All of the numbers in the following table come from calculations with optB88-vdW, run in CP2K. They give the electron affinity and ionisation energy of 9 sheets that contain tungsten. The structures used here were not relaxed with the same method but had been relaxed beforehand with PBE+D3(BJ).

```
crystal	form	electron affinity (eV)	ionisation energy (eV)
TiWMoS6	single layer	6.0	6.333
TaNbWS6	single layer	5.9	5.961
WMo2S6	single layer	4.2	6.060
W2MoS6	single layer	4.1	5.978
WMoSe4	2 layers	4.0	5.178
WS2	single layer	4.0	5.934
WMo2Se4S2	single layer	4.0	5.588
WSeS	single layer	3.8	5.512
WMoTe4	single layer	3.0	4.195
```

Of all the crystals listed, TiWMoS6 has the largest electron affinity (6.0 eV) and WMoTe4 the smallest (3.0 eV). There is a clear trend between the electron affinity and the ionisation energy. On the whole, the crystals with a larger electron affinity also show a higher ionisation energy. Not every pair follows the trend, however. TaNbWS6 has a larger electron affinity than WMo2S6, with 5.9 eV compared with 4.2 eV, but its ionisation energy of 5.961 eV is lower than the 6.060 eV of WMo2S6.